Table of Poisson's ratio, Young's modulus and Grüneisen parameter for crystals of space group I4/mmm

Using UPET 0.3.1 at the PET-OMAD-S level, we calculated the Poisson's ratio, Young's modulus and Grüneisen parameter of 6 crystals of space group I4/mmm. The results are tabulated below.

```
crystal   Poisson's ratio  Young's modulus (GPa)  Grüneisen parameter at 300 K
BaPd2P2             0.315                  116.2                           2.5
SrPd2P2             0.296                  138.5                           2.2
CaPd2P2             0.311                  135.7                           2.1
BaZn2P2             0.257                   85.4                           1.6
NbW2                0.333                  242.2                           1.6
BaRu2As2            0.284                   99.9                           1.2
```

Of the crystals listed, NbW2 has the highest Poisson's ratio (0.333) and BaZn2P2 the lowest (0.257). The Young's modulus and the Poisson's ratio broadly move together: crystals with a higher Young's modulus mostly show a higher Poisson's ratio. SrPd2P2 and BaPd2P2 go against this tendency. SrPd2P2 has the higher Young's modulus (138.5 GPa against 116.2 GPa), yet its Poisson's ratio is lower (0.296 against 0.315). For the 3 entries that contain barium, the mean Poisson's ratio comes to 0.285. For all other entries it is 0.313. No monotonic trend in the Poisson's ratio is seen when a single element is taken down its group: CaPd2P2 0.311, SrPd2P2 0.296, BaPd2P2 0.315.